# Calculated minimum direct gap and volume per atom for crystals that contain arsenic

Here are 16 crystals that contain arsenic with their minimum direct gap and volume per atom. The values come from r2SCAN calculations run in VASP. The values for mean atomic mass follow from the formula alone and weren't calculated.

```
crystal                minimum direct gap (eV)  mean atomic mass (u)  volume per atom (Å³)
Nb2SbAsO10 (Pm)                           0.70                  38.7                12.960
TiCoAs (half-Heusler)                     2.20                  60.6                14.386
AlB2As2P (P3m1)                           1.91                  38.2                15.925
Al3AsPN (Imm2)                            0.87                  33.5                17.069
AlBAs2 (I2_12_12_1)                       1.20                  46.9                17.975
AlBAs2 (R3m)                              0.87                  46.9                18.298
Mg2AsP7 (P1)                              0.83                  34.0                20.093
Ga6AsP5 (C222)                            1.81                  54.0                20.611
LiAsSe2 (Cc)                              0.98                  60.0                22.559
Ga3AlAs4 (Cm)                             1.10                  67.0                22.815
GaAl3As4 (Cc)                             1.79                  56.3                22.852
Al3Ga3Sb2As3P (Cm)                        1.48                  65.8                24.281
KAsCO (R3m)                               3.60                  35.5                27.469
Al3Ga2Sb4As (Imm2)                        0.86                  78.2                27.867
AlIn2Sb2As (I-4m2)                        0.46                  95.8                30.987
CsAsBr4 (Cmmm)                            1.91                  87.9                40.719
```

The minimum direct gap ranges from 0.46 eV for AlIn2Sb2As up to 3.60 eV for KAsCO. The volume per atom and the minimum direct gap don't appear to be related in any obvious way here. Compare KAsCO (volume per atom 27.469 Å³, minimum direct gap 3.60 eV) with Al3Ga2Sb4As (volume per atom 27.867 Å³, minimum direct gap 0.86 eV): close in the first, clearly apart in the second. Averaged over the 4 crystals that contain antimony, the minimum direct gap is 0.88 eV, compared with 1.59 eV for the others.